### Work function and density of states near the Fermi level of films with (001) faces

The table lists work function and density of states near the Fermi level for 11 films with (001) faces, calculated with PBEsol in Quantum ESPRESSO.

| crystal | crystal structure | film | work function (eV) | DOS within 0.2 eV of the Fermi level (states/eV per atom) |
|---|---|---|---|---|
| Cu2AuSn(001) | Cmcm | 6.6 Å | 4.7 | 0.385 |
| TaSb2(001) | C2/m | 14.3 Å | 4.8 | 0.415 |
| Ni3IrSi4(001) | – | 9 Å, Ir at the surface | 4.9 | 0.427 |
| WMo2Si6(001) | – | 10 Å, Mo at the surface | 4.8 | 0.494 |
| NaTl(001) | – | 8 Å, Na at the surface | 3.0 | 0.665 |
| TiAu4(001) | I4/m | 5.9 Å | 4.6 | 0.934 |
| Nb(001) | – | 10 Å, Nb at the surface | 3.7 | 1.034 |
| ZrNi(001) | Cmcm | 6.0 Å | 3.9 | 1.054 |
| Nb2HBr(001) | – | 8 Å, Br at the surface | 3.8 | 1.106 |
| Nb2HCl(001) | – | 8 Å, Cl at the surface | 4.2 | 1.137 |
| Y(001) | fcc | 5.0 Å | 2.8 | 2.817 |

- Of all entries, Ni3IrSi4(001) has the largest work function, 4.9 eV, and Y(001) the smallest work function, 2.8 eV.
- Work function tends to be smaller where density of states near the Fermi level is higher.
- One exception: the density of states near the Fermi level of Nb2HCl(001) is higher than that of NaTl(001), 1.137 states/eV per atom against 0.665 states/eV per atom, yet its work function, 4.2 eV, is larger than 3.0 eV.